## Computed density, band gap and volume per atom of crystals of space group P1

For 7 crystals of space group P1, the density, band gap and volume per atom were computed at the PW91 level with SIESTA 5.4.2. The values are given in the table. The mean atomic mass was not a result of the calculations but followed from the chemical formula.

| crystal | density (g/cm³) | band gap (eV) | volume per atom (Å³) | mean atomic mass (u) |
|---|---|---|---|---|
| SiO2 | 1.92 | 6.26 | 17.352 | 20.0 |
| TiO2 | 1.79 | 3.57 | 24.752 | 26.6 |
| Si2GeSnO8 | 3.49 | 2.74 | 14.874 | 31.3 |
| GeO2 | 2.98 | 3.43 | 19.436 | 34.9 |
| SnO2 | 3.14 | 2.20 | 26.578 | 50.2 |
| La12Mg2InPb | 6.21 | 0.00 | 34.074 | 127.3 |
| SiSn6Pb5 | 6.38 | 0.00 | 38.545 | 148.0 |

Among these crystals, the volume per atom was largest for SiSn6Pb5, with 38.545 Å³, and smallest for Si2GeSnO8, with 14.874 Å³. Across the table, the volume per atom and the mean atomic mass mostly increased together. The tendency did not hold for SiO2 compared with Si2GeSnO8: with a larger volume per atom (17.352 Å³ against 14.874 Å³), SiO2 had a lower mean atomic mass, 20.0 u against 31.3 u.